### Maximum zone-centre phonon frequency without LO shift and lattice parameter a of crystals of the CdI2 type: calculated values

Below are calculated values of maximum zone-centre phonon frequency without LO shift and lattice parameter a for 16 crystals of the CdI2 type. All calculations used LDA in GPAW 26.7.0.

```
crystal  max. phonon at Γ, no LO shift (cm⁻¹)  a (Å)
BaGe2                                   216.8   4.19
SrGe2                                   228.9   4.07
CaGe2                                   237.0   3.97
SnSe2                                   242.9   3.80
ZrSe2                                   252.6   3.69
HfSe2                                   220.0   3.67
NbTe2                                   260.8   3.60
ZrS2                                    325.6   3.59
HfS2                                    334.8   3.56
TaSe2                                   271.1   3.40
NbSe2                                   311.6   3.39
TaS2                                    377.5   3.29
NbS2                                    406.1   3.29
Ag2H                                    458.9   2.89
NiO2                                    663.9   2.77
MnNi2                                   297.8   2.41
```

- Crystals with a larger lattice parameter a mostly have a lower maximum zone-centre phonon frequency without LO shift.
- One exception is TaS2 against MnNi2: TaS2 has the larger lattice parameter a (3.29 Å against 2.41 Å), yet its maximum zone-centre phonon frequency without LO shift is higher (377.5 cm⁻¹ against 297.8 cm⁻¹).
- The lattice parameter a increases steadily down the group in the series CaGe2 3.97 Å, SrGe2 4.07 Å, BaGe2 4.19 Å.